Ionisation energy, surface energy and minimum direct gap of films that contain hydrogen

Here we look at 9 films that contain hydrogen. Their ionisation energy, surface energy and minimum direct gap, given in the table, come from calculations with r2SCAN carried out in the unnamed code.

<table>
<tr><th>crystal</th><th>crystal structure</th><th>film</th><th>ionisation energy (eV)</th><th>surface energy (J/m²)</th><th>minimum direct gap (eV)</th></tr>
<tr><td>LaH3(110)</td><td>Fm-3m</td><td>5.8 Å</td><td>2.71</td><td>0.91</td><td>1.36</td></tr>
<tr><td>Li4HN(110)</td><td>I4_1/a</td><td>5.1 Å</td><td>3.36</td><td>0.88</td><td>1.96</td></tr>
<tr><td>RbGaSbH(11-20)</td><td>P3m1</td><td>8.7 Å</td><td>4.26</td><td>0.39</td><td>1.91</td></tr>
<tr><td>LaHS(100)</td><td>P4/nmm</td><td>8.1 Å</td><td>4.34</td><td>0.99</td><td>1.66</td></tr>
<tr><td>NaHO(010)</td><td>P2_1/m</td><td>10.1 Å</td><td>4.42</td><td>0.51</td><td>3.39</td></tr>
<tr><td>BaH2(010)</td><td>Pnma</td><td>4.1 Å</td><td>4.45</td><td>0.46</td><td>3.25</td></tr>
<tr><td>LiH(110)</td><td>rock salt</td><td>14.2 Å</td><td>4.61</td><td>0.79</td><td>3.67</td></tr>
<tr><td>MgH2(001)</td><td>rutile</td><td>18.0 Å</td><td>5.69</td><td>0.81</td><td>4.71</td></tr>
<tr><td>H4NF(10-10)</td><td>P6_3mc</td><td>7.5 Å</td><td>7.07</td><td>0.20</td><td>6.49</td></tr>
</table>

Of all the crystals in the table, H4NF(10-10) has the largest minimum direct gap, 6.49 eV, and LaH3(110) the smallest, 1.36 eV. Broadly speaking, the crystals with a higher ionisation energy are also those with a larger minimum direct gap, though the link is a tendency rather than a rule. A case that runs against it is LaHS(100), whose ionisation energy of 4.34 eV exceeds the 3.36 eV of Li4HN(110), while its minimum direct gap of 1.66 eV is smaller than the value for Li4HN(110), 1.96 eV.